### Worked example on crystals that contain gallium: density and volume per atom

We calculated the density and volume per atom for 13 crystals that contain gallium with PET-MAD-S 1.6+D3(BJ) in UPET. The results are given in the table. The column for mean atomic mass did not come from the calculations. It was worked out from the formula.

| crystal | structure | mean atomic mass (u) | density (g/cm³) | volume per atom (Å³) |
|---|---|---|---|---|
| Ga2InN3 | P3m1 | 49 | 6.5 | 12.62 |
| AlGa6InN8 | Cm | 42 | 6.0 | 11.62 |
| ScGaN2 | P4/mmm | 36 | 5.7 | 10.38 |
| GaIn7Sb8 | P-4m2 | 115 | 5.7 | 33.65 |
| Ga2In3Sb5 | Cm | 109 | 5.7 | 31.92 |
| Y3AlGa3InN8 | Pm | 46 | 5.4 | 14.06 |
| Ga3Te2Se | Cm | 91 | 5.2 | 28.73 |
| Ga6Te4SeS | Cm | 87 | 5.0 | 28.61 |
| GaAlSb2 | P-4m2 | 85 | 4.9 | 28.78 |
| Ga3Se2S | Cm | 67 | 4.7 | 23.38 |
| GaCuS2 | I-42d | 49 | 4.5 | 18.33 |
| ZnGaPS | R3m | 50 | 4.2 | 19.65 |
| Al2GaP3 | C222 | 36 | 3.0 | 20.15 |

Comparing the columns for density and volume per atom revealed no clear tendency in either direction. Mean atomic mass divided by volume per atom gives the density of a crystal. Taking the mass in u and the volume in Å³, a factor of 1.6605 converts the result to g/cm³.

Taking only the 5 crystals that contain indium, we obtained a mean density of 5.9 g/cm³, compared with 4.7 g/cm³ for all others. At one end of the range stood Ga2InN3, with a density of 6.5 g/cm³, the highest density in the table. At the other end stood Al2GaP3, with 3.0 g/cm³.